## Lattice parameter a, maximum zone-centre phonon frequency without LO shift, density and Drude plasma energy for a set of crystals of the CdI2 type

The following table gives lattice parameter a, maximum zone-centre phonon frequency without LO shift, density and Drude plasma energy for each of 6 crystals of the CdI2 type, as calculated at the PBEsol level in GPAW 26.7.0.

```
crystal	a (Å)	max. phonon at Γ, no LO shift (cm⁻¹)	density (g/cm³)	Drude plasma energy (eV)
V2C	2.8680	698	5.92	2.460
Ta2C	3.0977	667	15.17	3.577
V2B	2.9160	666	5.58	4.403
PdTe2	4.0283	185	8.43	5.748
Ta2B	3.1470	653	14.43	5.010
Nb2C	3.1051	635	7.96	3.207
```

When the crystals are compared pairwise, the one with the larger lattice parameter a mostly has the higher Drude plasma energy too. An exception is found in Nb2C and V2B. The lattice parameter a is 3.1051 Å for Nb2C and 2.9160 Å for V2B, so Nb2C has the larger lattice parameter a, while its Drude plasma energy, 3.207 eV, is lower than that of V2B, 4.403 eV. Each step down the group in the series V2C 2.460 eV, Nb2C 3.207 eV, Ta2C 3.577 eV brings a higher value of the Drude plasma energy.